Density and volume per atom of crystals that contain gallium

For 8 crystals that contain gallium we compute the density and volume per atom with PBE, using VASP 6.6.1, and collect the results in the table below. The formula of each crystal fixes its mean atomic mass, so this column is not a computed result.

| crystal | structure | mean atomic mass (u) | density (g/cm³) | volume per atom (Å³) |
|---|---|---|---|---|
| Al5GaSb5As | Pmm2 | 74.0 | 4.238 | 29.0 |
| GaTe | I4/mcm | 98.7 | 5.723 | 28.6 |
| Ga3InB4O12 | R32 | 28.0 | 4.750 | 9.8 |
| AlGa3Bi2Sb2 | C2 | 112.2 | 5.872 | 31.7 |
| Al5GaAs2P4 | Pm | 39.9 | 3.048 | 21.7 |
| AlGa2Sb2As | P3m1 | 80.8 | 4.786 | 28.0 |
| GaP | P4/mmm | 50.3 | 5.027 | 16.6 |
| Ga2In3As3N2 | Cm | 73.7 | 5.808 | 21.1 |

The volume per atom spans a range from 9.8 Å³ for Ga3InB4O12 to 31.7 Å³ for AlGa3Bi2Sb2. As a rule, though not without exception, the crystals with the higher mean atomic mass also show the larger volume per atom. One exception concerns GaTe and Al5GaSb5As: GaTe has the higher mean atomic mass, 98.7 u compared with 74.0 u, but its volume per atom, 28.6 Å³, is smaller than the 29.0 Å³ of Al5GaSb5As. If we separate the 3 crystals that contain antimony from the rest, their mean volume per atom is 29.6 Å³, against 19.6 Å³ for the remainder.

The densities from PBE are usually slightly too low, because the volumes it gives are slightly larger than measured.